### Overview of lattice parameter c, formation energy and density in crystals of space group P2/m that contain oxygen

All 6 crystals of space group P2/m that contain oxygen in the table were calculated in Quantum ESPRESSO 7.5 with LDA, and the lattice parameter c, formation energy and density given are the resulting values.

```
crystal     c (Å)  formation energy (eV/atom)  density (g/cm³)
Mg4CdHgO6  7.7293                      -2.260              6.7
Mg4ZnCdO6  7.4179                      -2.478              5.3
TiIr3O8    8.9513                      -1.707             10.1
Mg4CdCuO6  7.5400                      -2.299              5.2
Mo2AsPO    8.3453                      -0.625              6.3
Mg4CdNiO6  7.3786                      -2.315              5.3
```

The lattice parameter c ranges from 7.3786 Å for Mg4CdNiO6 up to 8.9513 Å for TiIr3O8. Broadly speaking, crystals whose lattice parameter c is larger mostly have a higher formation energy too. Comparing Mg4ZnCdO6 and Mg4CdNiO6 shows an exception. The lattice parameter c is larger for Mg4ZnCdO6 (7.4179 Å) than for Mg4CdNiO6 (7.3786 Å). The formation energy, however, is lower for Mg4ZnCdO6 (-2.478 eV/atom) than for Mg4CdNiO6 (-2.315 eV/atom).